## Formation energy and lattice parameter a of crystals of space group Imm2

Here we compare formation energy and lattice parameter a for 9 crystals of space group Imm2. The values come from calculations with WC, run in GPAW 26.7.0. Calculations of this kind do not show whether all of these crystals can be made. Some exist only on paper.

```
crystal     formation energy (eV/atom)   a (Å)
GaIn2BiSb2                     -0.0282  4.5632
GaIn2Sb3                       -0.0911  4.5084
ZnCdHgTe3                      -0.3013  4.4764
GaIn2Sb2As                     -0.1011  4.4127
GaIn2Sb2P                      -0.0863  4.3505
SiSn                            0.1986  4.2352
GaIn2As3                       -0.2281  4.2054
ZnCdHgSe3                      -0.4692  4.1954
SiC                             0.2084  3.0710
```

At the top of the range is SiC, with the highest formation energy: 0.2084 eV/atom. At the bottom is ZnCdHgSe3, with -0.4692 eV/atom. Knowing the lattice parameter a of a crystal here does not help predict its formation energy. By lattice parameter a, SiSn and ZnCdHgSe3 are almost equal (4.2352 Å and 4.1954 Å). By formation energy, they are not: 0.1986 eV/atom against -0.4692 eV/atom.